Computed bulk modulus and lattice parameter a for crystals of space group P-6m2

Values for bulk modulus and lattice parameter a of 9 crystals of space group P-6m2 come from rVV10 calculations run in the unnamed plane-wave code. Only the mean atomic mass is not a calculated value. It follows from the formula.

<table>
<tr><th>crystal</th><th>bulk modulus (GPa)</th><th>a (Å)</th><th>mean atomic mass (u)</th></tr>
<tr><td>BN</td><td>136.02</td><td>2.5163</td><td>12.4</td></tr>
<tr><td>W3MoS8</td><td>59.41</td><td>3.2140</td><td>75.3</td></tr>
<tr><td>WMoS4</td><td>58.75</td><td>3.2143</td><td>68.0</td></tr>
<tr><td>NbReMo2S8</td><td>53.32</td><td>3.2758</td><td>60.6</td></tr>
<tr><td>W3MoSe8</td><td>51.08</td><td>3.3527</td><td>106.6</td></tr>
<tr><td>MoTeSe</td><td>45.09</td><td>3.4739</td><td>100.8</td></tr>
<tr><td>W3MoTe8</td><td>40.86</td><td>3.5969</td><td>139.0</td></tr>
<tr><td>TiMo3Te8</td><td>37.51</td><td>3.6425</td><td>113.0</td></tr>
<tr><td>Al2PN</td><td>61.44</td><td>3.6572</td><td>24.7</td></tr>
</table>

BN has the highest bulk modulus (136.02 GPa), TiMo3Te8 the lowest (37.51 GPa). The mean atomic mass and the bulk modulus tend to move in opposite directions: higher mean atomic mass, lower bulk modulus. Compare W3MoS8 and NbReMo2S8: the mean atomic mass of W3MoS8 is higher (75.3 u against 60.6 u), while its bulk modulus is higher (59.41 GPa against 53.32 GPa). Going down the group (W3MoS8 59.41 GPa, W3MoSe8 51.08 GPa, W3MoTe8 40.86 GPa), the bulk modulus falls at each step.